### Table of mean nearest-neighbour distance and maximum atomic spin moment for films that contain titanium

The table lists the mean nearest-neighbour distance and maximum atomic spin moment of 9 films that contain titanium, as calculated with PBE in VASP 6.6.1.

| crystal | crystal structure | film | mean nearest-neighbour distance (Å) | max. spin moment of an atom (μB) |
|---|---|---|---|---|
| TiCrO4(010) | Cmmm | 6.5 Å | 1.85 | 2.0 |
| TiBrCl(100) | P4/nmm | 6.9 Å | 2.62 | 1.7 |
| TiNiO3(0001) | R-3 | 4.6 Å | 1.83 | 1.5 |
| TiCo2Sn(110) | Heusler | 8.6 Å | 2.48 | 0.9 |
| Ti5Al9Ag6(100) | – | 10 Å, Ag at the surface | 2.73 | 0.7 |
| CaTiBePb2(100) | P4/nmm | 6.7 Å | 2.73 | 0.6 |
| Ti3CuSi2(100) | – | 10 Å, Cu at the surface | 2.44 | 0.5 |
| Ti2Mo3N5(11-20) | – | 7 Å, Ti at the surface | 2.10 | 0.3 |
| ZrHfTi2Si4(010) | – | 10 Å, Zr at the surface | 2.52 | 0.2 |

Within this set, the mean nearest-neighbour distance gives no clear indication of the maximum atomic spin moment.